**Table of elastic constant C11, electronic permittivity and lattice parameter c for crystals of space group I4_1/a**

The table lists the elastic constant C11, electronic permittivity and lattice parameter c of 18 crystals of space group I4_1/a. All values were calculated with PBEsol in VASP.

```
crystal,C11 (GPa),electronic relative permittivity,c (Å)
RbTcO4,31,2.7,13.0944
TlTcO4,34,4.3,12.7740
Li4AsH,38,7.5,12.4950
Li4PH,42,6.7,12.0647
NaIO4,58,3.4,11.7248
AgReO4,67,5.3,11.3211
BaMoO4,97,3.7,12.6088
BaWO4,98,3.6,12.5263
BaTeO4,101,3.6,12.4197
MoPbO4,114,5.5,11.9611
CaMoO4,144,4.1,11.3062
CaSeO4,154,3.4,11.5888
CaTeO4,158,4.1,11.2945
SbAsO4,204,6.4,11.4074
InAsO4,296,4.8,11.1289
ZrGeO4,407,4.9,10.5353
ZrSiO4,437,4.6,10.4634
ZrHfO4,488,5.4,10.3072
```

In the table, the elastic constant C11 ranges from 31 GPa for RbTcO4 to 488 GPa for ZrHfO4. So ZrHfO4 has the highest elastic constant C11 and RbTcO4 the lowest elastic constant C11. The elastic constant C11 and the lattice parameter c tend to move in opposite directions. A crystal with a higher elastic constant C11 usually has a smaller lattice parameter c. MoPbO4 and AgReO4 go against this trend. The elastic constant C11 of MoPbO4 is higher (114 GPa against 67 GPa). But its lattice parameter c is larger (11.9611 Å against 11.3211 Å). BaMoO4 and Li4PH are also an exception. BaMoO4 has the higher elastic constant C11 (97 GPa against 42 GPa), but its lattice parameter c is larger (12.6088 Å against 12.0647 Å). Of the crystals in the table, 3 contain zirconium. On average, their elastic constant C11 is 444 GPa. For the remaining ones it is 109 GPa.